Table of crystals that contain hafnium with their computed effective hole mass and band gap

The table below lists 7 crystals that contain hafnium with their effective hole mass and band gap. All of these values come from PBE calculations run in PySCF 2.15.1. The crystal structures were relaxed beforehand with PBEsol, and these calculations start from those structures.

```
crystal        structure  hole mass (mₑ)  band gap (eV)
SrHf2PbSe6          Amm2           0.262            0.5
SrHf2PbS6           Amm2           0.413            1.1
HfPtSi      half-Heusler           0.427            1.4
HfTiPb2O6           P4mm           0.513            1.7
SrHf2PbO6           Amm2           0.635            3.5
HfSiC2                Cm           1.085            0.8
HfSiC2            P6_3mc           1.301            1.0
```

The band gap is largest for SrHf2PbO6 (3.5 eV) and smallest for SrHf2PbSe6 (0.5 eV). In this table there is no clear connection between the effective hole mass and the band gap. In the series SrHf2PbO6 3.5 eV, SrHf2PbS6 1.1 eV, SrHf2PbSe6 0.5 eV we swap one element for the next one down its group, and each swap lowers the band gap.